### Density and minimum direct gap for a set of crystals that contain strontium

The table below lists density and minimum direct gap for 9 crystals that contain strontium, all calculated at the PBEsol level with VASP.

| crystal | structure | density (g/cm³) | minimum direct gap (eV) |
|---|---|---|---|
| SrZn4S5 | R-3m | 4.784 | 0.38 |
| NaSrP | half-Heusler | 2.765 | 1.80 |
| Sr2CaMoO6 | Fm-3m | 4.864 | 2.14 |
| Sr2ZrPbO6 | Fm-3m | 6.496 | 2.74 |
| Sr3HfSnO7 | I4mm | 6.484 | 3.41 |
| SrHfC3N6 | R3 | 3.659 | 3.66 |
| SrCaZr2O6 | Amm2 | 4.777 | 3.83 |
| SrZnF4 | P4/mmm | 4.853 | 4.12 |
| Sr2ZrGeO6 | Fm-3m | 5.830 | 4.27 |

At 6.496 g/cm³, the density of Sr2ZrPbO6 is the highest in the set, while NaSrP comes lowest with 2.765 g/cm³. As far as this table goes, knowing the density says little about the minimum direct gap. Although Sr2CaMoO6 and SrCaZr2O6 have nearly the same density (4.864 g/cm³ and 4.777 g/cm³), their minimum direct gaps differ clearly, at 2.14 eV and 3.83 eV.